This table gives calculated density and volume per atom for 11 crystals that contain indium. The method is PBE, and the program is SIESTA. Unlike the other columns, the mean atomic mass comes from the chemical formula, not from the calculations.

```
crystal,density (g/cm³),volume per atom (Å³),mean atomic mass (u)
In2SbAs (P-4m2),5.3,33.430,107
YSc2InN4 (Pmm2),5.7,12.804,44
InHO2 (Pmn2_1),5.9,10.464,37
NbInO4 (P2/c),6.0,12.544,45
AlGaInN3 (I4mm),6.1,11.411,42
In3SbTe5Se (Cm),6.2,31.848,118
YGaInN3 (I4mm),6.7,13.033,53
In3Sb2N (Immm),6.7,24.708,100
LaIn2N3 (P-3m1),7.5,15.085,68
InAu (rock salt),10.9,23.757,156
LuInAu2 (Heusler),13.6,20.807,171
```

The volume per atom ranges from 10.464 Å³ for InHO2 to 33.430 Å³ for In2SbAs. In general, the mean atomic mass is higher where the volume per atom is larger, though not in every case. In2SbAs and LuInAu2 go against the tendency. With 33.430 Å³ against 20.807 Å³, the volume per atom of In2SbAs is larger, while its mean atomic mass, 107 u, is lower than that of LuInAu2, 171 u. For the volume per atom, the mean is 29.995 Å³ over the 3 crystals that contain antimony and 14.988 Å³ over all others. PBE usually gives volumes slightly larger than measured, and so densities slightly too low.